Table of Drude plasma energy and degree of spin polarisation near the Fermi level for crystals of space group P3m1

For 12 crystals of space group P3m1, Drude plasma energy and degree of spin polarisation near the Fermi level were computed with PBEsol, using VASP, and are collected below.

```json
[
  {"crystal": "FeCo2Ni", "Drude plasma energy (eV)": 5.603, "degree of spin polarisation (%)": 49},
  {"crystal": "FeCoPt", "Drude plasma energy (eV)": 6.059, "degree of spin polarisation (%)": 65},
  {"crystal": "Co2NiRh", "Drude plasma energy (eV)": 5.763, "degree of spin polarisation (%)": 34},
  {"crystal": "CoNi2Cu", "Drude plasma energy (eV)": 5.840, "degree of spin polarisation (%)": 68},
  {"crystal": "CoAg", "Drude plasma energy (eV)": 6.322, "degree of spin polarisation (%)": 49},
  {"crystal": "CoNiPd", "Drude plasma energy (eV)": 6.386, "degree of spin polarisation (%)": 72},
  {"crystal": "HfCrC", "Drude plasma energy (eV)": 3.218, "degree of spin polarisation (%)": 21},
  {"crystal": "InCoAu2", "Drude plasma energy (eV)": 5.128, "degree of spin polarisation (%)": 64},
  {"crystal": "NiIr", "Drude plasma energy (eV)": 5.560, "degree of spin polarisation (%)": 14},
  {"crystal": "NiPdPt", "Drude plasma energy (eV)": 6.779, "degree of spin polarisation (%)": 59},
  {"crystal": "CoNi2Ru", "Drude plasma energy (eV)": 5.545, "degree of spin polarisation (%)": 34},
  {"crystal": "Al3CoNiIr", "Drude plasma energy (eV)": 4.796, "degree of spin polarisation (%)": 4}
]
```

Crystals with a higher Drude plasma energy tend to have a higher degree of spin polarisation near the Fermi level as well, though not in every case. An exception is Co2NiRh against InCoAu2. Its Drude plasma energy is higher (5.763 eV against 5.128 eV), yet its degree of spin polarisation near the Fermi level is lower (34 % against 64 %). The highest Drude plasma energy in the table belongs to NiPdPt (6.779 eV), the lowest Drude plasma energy to HfCrC (3.218 eV).